In the table I have put together the longitudinal speed of sound, shear modulus and Poisson's ratio of 13 crystals that contain tin. I calculated every value myself in UPET at the PET-OMat-S level.

| crystal | longitudinal speed of sound (km/s) | shear modulus (GPa) | Poisson's ratio |
|---|---|---|---|
| Cu3Ag3Sn2 (Amm2) | 3.461 | 17.88 | 0.3997 |
| Si3Ge2SnPb2C4 (P1) | 4.533 | 34.82 | 0.3171 |
| Sn3PbSe4 (Pm-3m) | 3.440 | 22.27 | 0.2928 |
| PtSn3Se8 (R-3m) | 3.038 | 18.65 | 0.2475 |
| CdSn3O4 (Pm-3m) | 4.363 | 31.25 | 0.3443 |
| Ti2CoCuSn2 (P3m1) | 4.689 | 43.02 | 0.3191 |
| Mg3SnPb2Se6 (C2/m) | 3.893 | 27.54 | 0.2804 |
| CsSnBr3 (cubic perovskite) | 2.766 | 8.39 | 0.3093 |
| LaRhSn3 (I4mm) | 3.629 | 21.01 | 0.3704 |
| HgSnTeS (P4/mmm) | 3.110 | 18.67 | 0.3162 |
| Ti2ZnSn (Pmmm) | 5.091 | 51.87 | 0.2846 |
| SiSn2O4 (spinel) | 5.298 | 24.78 | 0.4040 |
| AlCuSn (Ima2) | 3.927 | 24.09 | 0.3382 |

There is a rough trend in the table. The crystals with a higher shear modulus usually also have a higher longitudinal speed of sound. I noticed at least one case that does not fit. With 34.82 GPa, the shear modulus of Si3Ge2SnPb2C4 is higher than the 24.78 GPa of SiSn2O4, but the longitudinal speed of sound of Si3Ge2SnPb2C4 is lower, at 4.533 km/s against 5.298 km/s. At the top of the range for longitudinal speed of sound is SiSn2O4 with 5.298 km/s, and at the bottom is CsSnBr3 with 2.766 km/s. Whether all of these crystals can be made is not something calculations of this kind can show, and some are known only on paper.